For 8 crystals that contain silver, the table gives density and minimum direct gap as calculated with PBE in GPAW.

```json
[
  {"crystal": "AgBS2", "structure": "R3m", "density (g/cm³)": 4.5, "minimum direct gap (eV)": 0.6},
  {"crystal": "Na3Ag3Au2Se4", "structure": "Cm", "density (g/cm³)": 5.7, "minimum direct gap (eV)": 0.7},
  {"crystal": "Ag3Bi2SbS6", "structure": "P-3m1", "density (g/cm³)": 6.6, "minimum direct gap (eV)": 0.8},
  {"crystal": "SrAgSeF", "structure": "P4/nmm", "density (g/cm³)": 5.9, "minimum direct gap (eV)": 1.0},
  {"crystal": "AgCl", "structure": "zinc blende", "density (g/cm³)": 4.3, "minimum direct gap (eV)": 1.3},
  {"crystal": "BaZrAg2Te4", "structure": "Cmm2", "density (g/cm³)": 5.6, "minimum direct gap (eV)": 1.5},
  {"crystal": "LiTa2AgO6", "structure": "R32", "density (g/cm³)": 8.1, "minimum direct gap (eV)": 2.0},
  {"crystal": "ScAgF4", "structure": "R-3m", "density (g/cm³)": 4.6, "minimum direct gap (eV)": 2.6}
]
```

In this table, density and minimum direct gap show no clear relation. Of all entries, ScAgF4 has the largest minimum direct gap (2.6 eV) and AgBS2 the smallest (0.6 eV).